We calculated the formation energy, band gap and mean nearest-neighbour distance of 8 crystals that contain magnesium with LDA in SIESTA 5.4.2. The table reports the results. Measured band gaps are usually larger than those calculated with LDA.

<table>
<tr><th>crystal</th><th>structure</th><th>formation energy (eV/atom)</th><th>band gap (eV)</th><th>mean nearest-neighbour distance (Å)</th></tr>
<tr><td>MgHgPd2O4</td><td>C2/m</td><td>-1.0492</td><td>0.0</td><td>1.946</td></tr>
<tr><td>Mg5CdSe4S2</td><td>Cm</td><td>-1.2253</td><td>2.4</td><td>2.484</td></tr>
<tr><td>K2Mg5Sn3</td><td>I4/mmm</td><td>-0.2738</td><td>0.0</td><td>3.040</td></tr>
<tr><td>Mg3SnO4</td><td>Cm</td><td>-2.6101</td><td>2.1</td><td>2.009</td></tr>
<tr><td>Mg3SnO</td><td>Pm-3m</td><td>-1.2502</td><td>0.0</td><td>2.340</td></tr>
<tr><td>MgAg</td><td>P3m1</td><td>-0.0779</td><td>0.0</td><td>2.844</td></tr>
<tr><td>SrMgS2</td><td>P4/mmm</td><td>-1.8974</td><td>1.6</td><td>2.809</td></tr>
<tr><td>LiMg7</td><td>P-6m2</td><td>-0.0173</td><td>0.0</td><td>3.068</td></tr>
</table>

The mean nearest-neighbour distance is largest for LiMg7 (3.068 Å). It is smallest for MgHgPd2O4 (1.946 Å). The formation energy and the mean nearest-neighbour distance mostly rise together in this table. MgHgPd2O4 and SrMgS2 form an exception. The formation energy of MgHgPd2O4 (-1.0492 eV/atom) is higher than that of SrMgS2 (-1.8974 eV/atom). Even so, the mean nearest-neighbour distance of MgHgPd2O4 (1.946 Å) is smaller than that of SrMgS2 (2.809 Å).